### Results for crystals that contain aluminium: volume per atom and density

The table below lists the volume per atom and density of 11 crystals that contain aluminium, calculated with LDA in GPAW. The mean atomic mass follows from the formula of each crystal, so it is not a calculated result.

```
crystal             volume per atom (Å³)  density (g/cm³)  mean atomic mass (u)
AlBP2 (Cm)                          15.3             2.71                  24.9
Al2GaN3 (I-4m2)                     10.7             4.29                  27.6
TiAl (I4_1/amd)                     15.5             4.01                  37.4
SrAl2Si2 (P-3m1)                    21.6             3.04                  39.6
Al2InAsP2 (P3m1)                    22.3             3.80                  50.9
Al2NiMo (Heusler)                   13.0             6.66                  52.2
Al9AgIrRu (P4mm)                    14.5             6.14                  53.7
GaAl3As4 (P-4m2)                    22.4             4.18                  56.3
Al2NiOs (P4/mmm)                    12.4            10.18                  75.7
AlInSe3 (P6_3/mmc)                  23.4             5.38                  75.7
AlGaIn2As4 (Pmm2)                   24.6             5.27                  78.3
```

As a tendency, a crystal with a higher density also has a higher mean atomic mass. One exception is Al2GaN3, whose density of 4.29 g/cm³ is higher than the 3.80 g/cm³ of Al2InAsP2, whilst its mean atomic mass, 27.6 u, is lower than 50.9 u.

Density is the mean atomic mass divided by the volume per atom. The atoms of Al2InAsP2 are heavier, but its volume per atom is 22.3 Å³, compared with 10.7 Å³ for Al2GaN3. This larger volume outweighs the heavier mass, so Al2InAsP2 is the less dense of the two. With 10.18 g/cm³, the density of Al2NiOs is the highest in this table. The density of AlBP2, 2.71 g/cm³, is the lowest.

Whether all of these crystals can be made is not something these calculations can show. Some exist only as computed structures.